Crystals of space group I4/mmm, with calculated c-axis product of resistivity and mean free path and phonon-limited resistivity at 300 K

The following values of c-axis product of resistivity and mean free path and phonon-limited resistivity at 300 K were obtained by calculation for 10 crystals of space group I4/mmm. All calculations used PBEsol as implemented in the unnamed code.

```
crystal	c-axis product of resistivity and mean free path (×10⁻¹⁶ Ω m²)	resistivity from phonons at 300 K (μΩ cm)
Ti2VC3	11.283	29.7
Hf2Cu	23.518	24.6
Ta3Cu2	20.678	21.1
Sc2BC2	10.176	18.1
YNi2P2	12.894	16.0
Pt	3.397	4.3
Cu3Pt	8.137	2.8
Cu3Pd	7.802	2.1
Au3Pd	9.914	2.1
Ag3Pd	9.311	1.8
```

A higher phonon-limited resistivity at 300 K mostly goes together with a larger c-axis product of resistivity and mean free path in this table. Against the tendency, Pt shows a higher phonon-limited resistivity at 300 K than Ag3Pd (4.3 μΩ cm against 1.8 μΩ cm) together with a smaller c-axis product of resistivity and mean free path (3.397 ×10⁻¹⁶ Ω m² against 9.311 ×10⁻¹⁶ Ω m²). Ti2VC3 and Ta3Cu2 form a further pair that does not follow the tendency. For Ti2VC3 the phonon-limited resistivity at 300 K is 29.7 μΩ cm and for Ta3Cu2 it is 21.1 μΩ cm, so the phonon-limited resistivity at 300 K of Ti2VC3 is higher. The c-axis product of resistivity and mean free path of Ti2VC3, 11.283 ×10⁻¹⁶ Ω m², is still smaller than that of Ta3Cu2, 20.678 ×10⁻¹⁶ Ω m². Among these crystals the phonon-limited resistivity at 300 K is highest for Ti2VC3 (29.7 μΩ cm) and lowest for Ag3Pd (1.8 μΩ cm). For the 3 entries that contain palladium, the mean phonon-limited resistivity at 300 K comes to 2.0 μΩ cm. The rest of the table averages 16.7 μΩ cm. The phonon-limited resistivity at 300 K follows no single direction in the series Cu3Pd 2.1 μΩ cm, Ag3Pd 1.8 μΩ cm, Au3Pd 2.1 μΩ cm, in which one element descends its group.